# Longitudinal speed of sound and shear modulus of crystals that contain magnesium

Data: longitudinal speed of sound and shear modulus of 9 crystals that contain magnesium, each value calculated in the unnamed plane-wave code with PBEsol.

```
crystal	longitudinal speed of sound (km/s)	shear modulus (GPa)
MgBe7C4 (P-43m)	12.3	146
MgZrAl2O6 (P4/mmm)	9.0	122
Mg4ZnO5 (Immm)	8.5	111
Mg4SiGeSn2N8 (P1)	7.3	73
SrMg2InSn (I4mm)	4.2	28
MgZn2CdO4 (Amm2)	5.4	27
MgZnCd2O4 (P-4m2)	5.2	27
Mg4BeSe5 (I-4)	4.8	19
MgSn2Br6 (P-31m)	3.3	11
```

- A higher shear modulus generally goes with a higher longitudinal speed of sound.
- An exception: SrMg2InSn, with a higher shear modulus than MgZn2CdO4 (28 GPa against 27 GPa), has a longitudinal speed of sound of 4.2 km/s, which is lower than the 5.4 km/s of MgZn2CdO4.
- The shear modulus ranges from 11 GPa for MgSn2Br6 to 146 GPa for MgBe7C4.

It should be kept in mind that these calculations do not decide whether all of the crystals can be made, and that some exist only on paper.